Elastic constants C13 of crystals that contain gallium, calculated values

The following table gives the elastic constants C13 for 14 crystals that contain gallium. These values come from PET-OMat-S calculations carried out in UPET. The mean atomic mass follows from the formula alone and does not depend on the calculations.

```
crystal,mean atomic mass (u),C13 (GPa)
Sr3GaN3 (P6_3/m),53.5,40.47
GaAuTe2 (R3m),130.5,22.66
Ga2AsP (R-3m),61.3,59.11
Mg6Zn2GaN (P4/mmm),36.0,15.69
MgMn6Ga3As3 (P-6m2),60.6,49.74
GaCoCu2 (P4mm),63.9,132.80
Ga3In4P7 (R3m),63.2,33.34
Al2Ga3In3As8 (P3m1),75.4,27.26
BaZn2Ga2 (P4/nmm),81.5,31.36
Cr4GaTlC2 (P-6m2),63.3,78.31
Mn2Al2GaSi (P4mm),43.6,63.32
Al2Ga2PdGe (R3m),62.1,47.79
Al5Ga2N7 (R3m),26.6,72.77
Ga3W2 (P4/m),115.4,142.77
```

Ordering the crystals by mean atomic mass does not produce a recognizable trend in the elastic constant C13. The elastic constant C13 is highest for Ga3W2 (142.77 GPa) and lowest for Mg6Zn2GaN (15.69 GPa).